## The Debye temperature, formation energy, bulk modulus and Young's modulus of crystals of three elements

The 9 crystals of three elements in the table below were calculated with PET-OMat-S in UPET, and for each we give the Debye temperature, formation energy, bulk modulus and Young's modulus.

```
crystal	elastic Debye temperature (K)	formation energy (eV/atom)	bulk modulus (GPa)	Young's modulus (GPa)
Ga3InS6 (R3)	278	-0.4781	75.9	59.68
CoCu4Ag (Cm)	308	0.1916	132.9	114.69
Y3TlC (Pm-3m)	351	-0.5377	75.7	149.54
Ti2ZnSn (Pmmm)	357	-0.2477	103.1	133.25
Al2Ni5Pt (I4/mmm)	435	-0.4895	189.5	219.27
Mn2CoNi5 (Pmmm)	474	-0.0880	169.0	223.49
Co5NiRu2 (P4/mmm)	482	0.1288	176.6	269.79
HfTiN (Pm)	482	-1.3066	191.9	292.68
VCoSi (half-Heusler)	572	-0.5445	190.3	245.93
```

Looking at the Young's modulus, the largest value belongs to HfTiN (292.68 GPa) and the smallest to Ga3InS6 (59.68 GPa). Crystals with a higher Debye temperature tend to have a higher Young's modulus as well, though not necessarily without exceptions. The trend does not hold for VCoSi and HfTiN. Although the Debye temperature of VCoSi is higher (572 K versus 482 K), its Young's modulus (245.93 GPa) is lower than that of HfTiN (292.68 GPa). The 3 crystals that contain nickel have a mean Young's modulus of 237.52 GPa, compared with 165.96 GPa for the rest.